The distance to the site's neighbours and change in volume per atom in the following table are calculated values. They were obtained with PBE+D4 in CP2K 2026.2 for 6 point defects in crystals that contain phosphorus.

```
crystal,crystal structure,defect,mean distance to neighbours (Å),change in volume (%)
Ba2Ag2BiP,P-6m2,12.5% Cs,3.684,2.16
AlIn2SbP2,P3m1,"Se-doped, cell of 24 atoms",2.680,2.07
LiAlPI,R3m,25% Zn,2.387,1.38
Ga2InAsP2,P3m1,"S-doped, cell of 24 atoms",2.502,1.31
AlInSbP,R3m,14.3% S,2.614,1.14
Ga2InP3,Cm,25% Zn,2.364,-0.68
```

On the whole, the change in volume per atom rises with the distance to the site's neighbours: where the distance to the site's neighbours is larger, the change in volume per atom is mostly larger too. Not every pair fits. Take AlInSbP with 14.3% S (distance to the site's neighbours 2.614 Å, change in volume per atom 1.14 %) and LiAlPI with 25% Zn (distance to the site's neighbours 2.387 Å, change in volume per atom 1.38 %): AlInSbP with 14.3% S has the larger distance to the site's neighbours, yet its change in volume per atom is smaller. Compare LiAlPI with 25% Zn and Ga2InP3 with 25% Zn. Their distance to the site's neighbours is almost equal, at 2.387 Å and 2.364 Å, while the change in volume per atom is 1.38 % for LiAlPI with 25% Zn and -0.68 % for Ga2InP3 with 25% Zn.